Each row holds one of 10 barium-doped crystals. The columns give the distance to the site's neighbours and change in volume per atom, calculated with PET-OMat-S in UPET.

| crystal | crystal structure | defect | mean distance to neighbours (Å) | change in volume (%) |
|---|---|---|---|---|
| SrB4S7 | Pmn2_1 | Ba-doped, cell of 48 atoms | 3.35 | 1.0 |
| Sr2Sc2As2C | P-6m2 | Ba-doped, cell of 28 atoms | 3.10 | 1.0 |
| CsCdF3 | R-3m | Ba-doped, +3% biaxial strain in the (111) plane, cell of 40 atoms | 3.03 | −0.4 |
| Rb2Sn2O3 | R-3m | Ba-doped, cell of 28 atoms | 2.93 | −1.3 |
| Sr2TiNbO6 | I4/m | Ba-doped, cell of 30 atoms | 2.88 | 1.3 |
| K2TaNbO6 | Fm-3m | Ba-doped, cell of 40 atoms | 2.85 | 1.0 |
| LaYO3 | R32 | Ba-doped, cell of 30 atoms | 2.73 | 3.3 |
| LuY3O6 | R3 | Ba-doped, cell of 30 atoms | 2.71 | 3.3 |
| LaAgO2 | R-3m | Ba-doped, cell of 28 atoms | 2.69 | 2.5 |
| MgO2 | Pa-3 | Ba-doped, cell of 48 atoms | 2.57 | 4.8 |

The largest value of the distance to the site's neighbours is 3.35 Å, for Ba-doped SrB4S7. The smallest is 2.57 Å, for Ba-doped MgO2. The change in volume per atom and the distance to the site's neighbours tend to move in opposite directions. Where the change in volume per atom is larger, the distance to the site's neighbours is mostly smaller. Ba-doped SrB4S7 and Ba-doped Rb2Sn2O3 form an exception. The change in volume per atom of Ba-doped SrB4S7 is 1.0 %, against −1.3 % for Ba-doped Rb2Sn2O3. The distance to the site's neighbours of Ba-doped SrB4S7 is 3.35 Å, which is larger than the 2.93 Å of Ba-doped Rb2Sn2O3. The mean distance to the site's neighbours is 2.77 Å for the 7 crystals that contain oxygen. It is 3.16 Å for the remaining crystals.